This table collects calculated values for 13 films with (11-20) faces. The properties shown are ionisation energy, mean nearest-neighbour distance, surface energy and electron affinity, and every value comes from PBE calculations in the unnamed code.

| crystal | crystal structure | film | ionisation energy (eV) | mean nearest-neighbour distance (Å) | surface energy (J/m²) | electron affinity (eV) |
|---|---|---|---|---|---|---|
| Ba3SbN(11-20) | P6_3/mmc | 7.6 Å | 2.4 | 2.819 | 0.422 | 2.1 |
| VSiC2(11-20) | P3m1 | 7.8 Å | 4.4 | 1.864 | 2.168 | 4.4 |
| NaNdS2(11-20) | R-3m | 4.1 Å | 4.5 | 2.658 | 0.604 | 3.9 |
| Al2BiAs(11-20) | P3m1 | 10.7 Å | 4.6 | 2.539 | 0.328 | 3.8 |
| GaIn4Sb5(11-20) | R3m | 4.6 Å | 4.8 | 2.774 | 0.287 | 3.8 |
| AlBAs2(11-20) | R3m | 9.3 Å | 4.9 | 2.163 | 0.519 | 4.5 |
| AlBSb2(11-20) | R3m | 4.0 Å | 5.2 | 2.320 | 0.375 | 4.1 |
| Al3GaInAs5(11-20) | R3m | 6.2 Å | 5.2 | 2.487 | 0.632 | 4.8 |
| ZnGeN2(11-20) | R3m | 9.7 Å | 5.3 | 1.866 | 1.060 | 5.0 |
| Al5As2P3(11-20) | R3m | 4.0 Å | 5.9 | 2.339 | 0.634 | 3.7 |
| Zn3CdSe2S2(11-20) | P3m1 | 4.0 Å | 6.0 | 2.345 | 0.194 | 3.5 |
| MgZnSe2(11-20) | R3m | 4.1 Å | 6.1 | 2.427 | 0.294 | 3.4 |
| MgSnO3(11-20) | R-3 | 5.3 Å | 6.8 | 2.015 | 1.208 | 4.8 |

In this table, a higher surface energy mostly comes with a larger electron affinity. We should read this as a tendency, since not every pair of crystals follows it. We can see an exception when we compare Ba3SbN(11-20) with GaIn4Sb5(11-20). Ba3SbN(11-20) has the higher surface energy (0.422 J/m² against 0.287 J/m²), and yet its electron affinity of 2.1 eV is smaller than the 3.8 eV of GaIn4Sb5(11-20).

We find another exception in Al5As2P3(11-20) and AlBSb2(11-20). Although the surface energy is higher for Al5As2P3(11-20) (0.634 J/m²) than for AlBSb2(11-20) (0.375 J/m²), the electron affinity of Al5As2P3(11-20), 3.7 eV, is smaller than that of AlBSb2(11-20), which is 4.1 eV. The surface energy spans a range from 0.194 J/m² for Zn3CdSe2S2(11-20) up to 2.168 J/m² for VSiC2(11-20). These are the lowest and highest values in the table.